### Table of mean nearest-neighbour distance and density for elemental crystals

For 12 elemental crystals, the mean nearest-neighbour distance and density below were calculated with TPSS in VASP.

\begin{tabular}{lrrr}
\hline
crystal & structure & mean nearest-neighbour distance (Å) & density (g/cm³) \\
\hline
Na & bcc & 3.664 & 1.0 \\
Si & P6\_3/mmc & 2.357 & 2.3 \\
Si & Ia-3 & 2.332 & 2.6 \\
C & P6\_3/mmc & 1.543 & 3.5 \\
C & Ia-3 & 1.457 & 3.6 \\
Sn & P6\_3/mmc & 2.858 & 5.5 \\
Ge & Ia-3 & 2.479 & 5.6 \\
Sb & Cmmm & 3.093 & 6.8 \\
In & P6/mmm & 3.074 & 7.1 \\
Sn & P6/mmm & 3.062 & 7.1 \\
Cr & bcc & 2.439 & 7.7 \\
Nb & bcc & 2.852 & 8.6 \\
\hline
\end{tabular}

Across these entries, mean nearest-neighbour distance and density vary without a clear connection.